The density, mean nearest-neighbour distance and band gap listed here for 9 crystals that contain oxygen are calculated values (PBEsol, VASP). Measured band gaps are usually larger than those calculated with PBEsol.

```
crystal,density (g/cm³),mean nearest-neighbour distance (Å),band gap (eV)
V2GePbO6 (Fm-3m),7.20,2.06,0.00
SrNdCoO4 (I4mm),7.02,2.04,0.00
HfNbSi2O8 (I-4),6.66,1.74,0.00
InGaZnO4 (R3m),6.36,1.98,1.16
LiMo2O4 (spinel),6.14,1.88,0.00
Zr3TiO8 (Pmmm),5.97,2.13,1.73
Ca2LaTaO6 (I4/m),5.76,2.12,3.44
AlGa2InO6 (Pm),5.66,1.89,1.89
In2PO5 (P-1),5.64,1.77,2.24
```

The table shows no clear relation between band gap and mean nearest-neighbour distance. Zr3TiO8 has the largest mean nearest-neighbour distance in the table (2.13 Å), and HfNbSi2O8 has the smallest mean nearest-neighbour distance (1.74 Å).